## Outward shift of the neighbours and defect formation energy for a set of point defects in crystals that contain strontium

The table below lists the outward shift of the neighbours and defect formation energy of 14 point defects in crystals that contain strontium, all calculated with MACE-MPA-0 in MACE.

```
crystal     crystal structure                                       defect  mean outward shift of neighbours (Å)  defect formation energy (eV)
SrCaCu2O4              P4/mmm          Ca-on-Sr antisite, cell of 32 atoms                                 -0.07                         -0.17
Sr2Au2AsP               P-6m2           P-on-As antisite, cell of 24 atoms                                 -0.09                          0.05
Sr2CaTa3O9             P4/mmm          Ca-on-Sr antisite, cell of 30 atoms                                  0.00                          0.34
Ba2Sr7                  P-3m1                 Ba vacancy, cell of 35 atoms                                 -0.17                          0.78
BaSrPt2As2              P-3m1                 Pt vacancy, cell of 23 atoms                                  0.04                          1.11
SrGa2                  P6/mmm                 Ga vacancy, cell of 23 atoms                                  0.05                          1.57
Ba2SrSi6                  P-1                 Sr vacancy, cell of 35 atoms                                  0.00                          2.24
Sr2Ca2Sb2O               Imm2  Sr vacancy (10-fold site), cell of 34 atoms                                  0.05                          2.72
SrAg2Ge2               I4/mmm          Ag-on-Sr antisite, cell of 25 atoms                                 -0.02                          3.19
SrTiGeO5               P2_1/c    O vacancy (site 4 of 5), cell of 31 atoms                                  0.13                          4.73
BaSrTi2O6                I4mm    O vacancy (5-fold site), cell of 29 atoms                                  0.11                          5.19
BaSr2O3                 P-3m1                 Sr vacancy, cell of 23 atoms                                  0.24                          6.50
Ba2SrTi3O9               P4mm   Ba vacancy (site 2 of 2), cell of 29 atoms                                  0.02                          8.10
SrSb2O6                 P-31m                 Sb vacancy, cell of 26 atoms                                  0.11                         13.43
```

As a general trend, a crystal with a larger outward shift of the neighbours tends to have a higher defect formation energy too. One case running against this is the Pt vacancy in BaSrPt2As2, whose outward shift of the neighbours (0.04 Å) exceeds that of the Ag-on-Sr antisite in SrAg2Ge2 (-0.02 Å) while its defect formation energy (1.11 eV) is lower than that of the Ag-on-Sr antisite in SrAg2Ge2 (3.19 eV).

Compare also the O vacancy in SrTiGeO5 with the Ba vacancy in Ba2SrTi3O9. Of the two, the O vacancy in SrTiGeO5 has the larger outward shift of the neighbours, 0.13 Å as opposed to 0.02 Å, and yet the lower defect formation energy, 4.73 eV as opposed to 8.10 eV. The defect formation energy ranges from -0.17 eV for the Ca-on-Sr antisite in SrCaCu2O4 up to 13.43 eV for the Sb vacancy in SrSb2O6.

Here the defects carry no charge, and the energies assume that atoms are exchanged with the pure elements.